A table of crystals of space group I4/mmm and their formation energy and volume per atom

The table below lists the formation energy and volume per atom of 7 crystals of space group I4/mmm. All values were calculated with rMS-RPBEl in VASP.

```json
[
  {"crystal": "Ag3Pt", "formation energy (eV/atom)": 0.040, "volume per atom (Å³)": 16.5},
  {"crystal": "Ca2SiO4", "formation energy (eV/atom)": -2.751, "volume per atom (Å³)": 11.0},
  {"crystal": "Pt3W", "formation energy (eV/atom)": -0.288, "volume per atom (Å³)": 15.0},
  {"crystal": "Pt3Mo", "formation energy (eV/atom)": -0.315, "volume per atom (Å³)": 14.9},
  {"crystal": "Sr2SiO4", "formation energy (eV/atom)": -2.647, "volume per atom (Å³)": 12.5},
  {"crystal": "PtRh3", "formation energy (eV/atom)": -0.030, "volume per atom (Å³)": 14.0},
  {"crystal": "Ba2SiO4", "formation energy (eV/atom)": -2.533, "volume per atom (Å³)": 14.4}
]
```

Crystals with a larger volume per atom mostly have a higher formation energy as well. Pt3Mo and PtRh3 go against this. With 14.9 Å³, Pt3Mo has the larger volume per atom (for PtRh3 it is 14.0 Å³), but the formation energy of Pt3Mo, -0.315 eV/atom, is lower than that of PtRh3, -0.030 eV/atom. On average, the volume per atom is 12.6 Å³ for the 3 crystals that contain oxygen and 15.1 Å³ for the remaining ones.